Listed here are 10 crystals of three elements and their net spin moment per atom and band gap, each value calculated by GPAW with LDA. Relaxation of the structures was done earlier, with r2SCAN+rVV10. Band gaps calculated with LDA usually come out smaller than measured.

```
crystal,structure,net moment per atom (μB),band gap (eV)
ReWTe4,P-6m2,0.00,0.0
ReWTe4,P-3m1,0.00,0.0
NiPS3,C2/m,0.00,0.3
Re2S4Cl5,P1,0.09,0.4
ReSnSe4,P2/m,0.11,0.0
NiSb2F12,P-1,0.13,1.0
V4Te7Se,P3m1,0.26,0.0
CrSb2F12,P-1,0.27,0.0
CrSiS3,R-3,0.60,0.4
Ga2Fe2Te5,P-3m1,0.69,0.0
```

Here band gap says little about net spin moment per atom. The 4 crystals that contain rhenium have a mean net spin moment per atom of 0.05 μB, the rest 0.33 μB.